**Point defects in crystals that contain selenium: distance to the site's neighbours and change in volume per atom**

Take 9 point defects in crystals that contain selenium. Their distance to the site's neighbours and change in volume per atom, as listed below, were obtained from rev-vdW-DF2 calculations in VASP 6.6.1.

| crystal | crystal structure | defect | mean distance to neighbours (Å) | change in volume (%) |
|---|---|---|---|---|
| MoSnSe4 | P-6m2 | Bi-doped, cell of 24 atoms | 2.8468 | 1.510 |
| Hf2Mo2Te3Se5 | P3m1 | 6.67% I | 2.7919 | 1.274 |
| Sc2Pb2Se5 | P-3m1 | Cl-doped, cell of 36 atoms | 2.6707 | -0.700 |
| ZrHf2Te2Se4 | P3m1 | I-doped, cell of 36 atoms | 2.9659 | 1.320 |
| PtSn2Se5S | P3m1 | As-doped, cell of 36 atoms | 2.5422 | -0.406 |
| Pt2Se3S | Pm | Ga-doped, cell of 24 atoms | 2.5612 | 0.665 |
| W3MoSe4S4 | Pmm2 | Sb-doped, cell of 24 atoms | 2.7865 | 1.609 |
| WMoTe2Se2 | P-6m2 | V-doped, cell of 24 atoms | 2.5243 | -0.990 |
| MoTeSe | P-6m2 | 12.5% V | 2.5158 | -0.802 |

In the table, Sb-doped W3MoSe4S4 has the largest change in volume per atom. That value is 1.609 %. At the other end sits V-doped WMoTe2Se2, with -0.990 %. Now compare the change in volume per atom with the distance to the site's neighbours. Crystals whose change in volume per atom is larger mostly have a larger distance to the site's neighbours too. This is a tendency, not a strict rule. Not every pair follows this. For Sb-doped W3MoSe4S4, the change in volume per atom is 1.609 %, above the 1.320 % of I-doped ZrHf2Te2Se4. But the distance to the site's neighbours of Sb-doped W3MoSe4S4 is 2.7865 Å, which is smaller than the 2.9659 Å of I-doped ZrHf2Te2Se4.